Using SIESTA with PBE+D3(BJ), the density and volume per atom were calculated for 6 crystals of space group P-42m, and the table below presents them side by side. Mean atomic mass is included for comparison, but it comes from the formula and not from the calculations.

| crystal | mean atomic mass (u) | density (g/cm³) | volume per atom (Å³) |
|---|---|---|---|
| MgZn6CdS8 | 49.1 | 3.914 | 20.828 |
| AlIn7N8 | 58.9 | 6.417 | 15.249 |
| AlIn7P8 | 67.4 | 4.435 | 25.237 |
| AlGaIn2As4 | 78.3 | 5.001 | 25.982 |
| AlIn7As8 | 89.4 | 5.264 | 28.192 |
| In4SbAsP2 | 89.7 | 5.129 | 29.055 |

Of all the crystals in the table, In4SbAsP2 has the largest volume per atom, at 29.055 Å³, whereas AlIn7N8 has the smallest volume per atom, at 15.249 Å³. Crystals with a larger volume per atom tend to have a higher mean atomic mass as well, although this is a tendency rather than a strict rule. Compare MgZn6CdS8 with AlIn7N8: MgZn6CdS8 has the larger volume per atom, 20.828 Å³ against 15.249 Å³, while its mean atomic mass of 49.1 u is lower than the 58.9 u of AlIn7N8. Along AlIn7N8 15.249 Å³, AlIn7P8 25.237 Å³, AlIn7As8 28.192 Å³, where only one element changes down its group, the volume per atom increases from each crystal to the next.